Computed maximum gap near the Fermi level, change in volume per atom and distance to the site's neighbours, point defects in crystals that contain nitrogen

The table lists the maximum gap near the Fermi level, change in volume per atom and distance to the site's neighbours of 10 point defects in crystals that contain nitrogen, calculated with PBE in Quantum ESPRESSO 7.5.

<table>
<tr><th>crystal</th><th>crystal structure</th><th>defect</th><th>max. gap near the Fermi level (eV)</th><th>change in volume (%)</th><th>mean distance to neighbours (Å)</th></tr>
<tr><td>Si3N4</td><td>I-43d</td><td>6.25% O</td><td>3.634</td><td>0.9</td><td>1.84</td></tr>
<tr><td>AlGaB4N6</td><td>P3m1</td><td>25% Si</td><td>2.173</td><td>7.7</td><td>1.82</td></tr>
<tr><td>Ge3N4</td><td>P6_3/m</td><td>Si-doped, cell of 28 atoms</td><td>2.080</td><td>−1.5</td><td>1.76</td></tr>
<tr><td>TiSiN2O</td><td>Cm</td><td>16.7% F</td><td>2.067</td><td>0.1</td><td>1.94</td></tr>
<tr><td>ScAlN2</td><td>P3m1</td><td>25% Cd</td><td>1.415</td><td>0.5</td><td>2.36</td></tr>
<tr><td>Si2GeN4</td><td>I-42d</td><td>V-doped, cell of 28 atoms</td><td>1.368</td><td>0.6</td><td>1.89</td></tr>
<tr><td>Si3Ge3N8</td><td>Pm</td><td>C-doped, cell of 28 atoms</td><td>1.252</td><td>1.4</td><td>1.85</td></tr>
<tr><td>TaNO</td><td>P2_1/c</td><td>Mo-doped, cell of 24 atoms</td><td>1.206</td><td>−0.5</td><td>2.09</td></tr>
<tr><td>Sc2InN3</td><td>P-3m1</td><td>O-doped, cell of 24 atoms</td><td>1.097</td><td>0.0</td><td>2.34</td></tr>
<tr><td>Si2PbN4</td><td>I-42d</td><td>Sb-doped, cell of 28 atoms</td><td>0.589</td><td>−0.2</td><td>2.01</td></tr>
</table>

Most crystals with a larger maximum gap near the Fermi level show a smaller distance to the site's neighbours. The tendency does not hold for ScAlN2 with 25% Cd and Sb-doped Si2PbN4. Although ScAlN2 with 25% Cd has the larger maximum gap near the Fermi level, 1.415 eV against 0.589 eV, its distance to the site's neighbours of 2.36 Å is larger than the 2.01 Å of Sb-doped Si2PbN4. Si3N4 with 6.25% O has the largest maximum gap near the Fermi level in the table, 3.634 eV, and Sb-doped Si2PbN4 the smallest, 0.589 eV.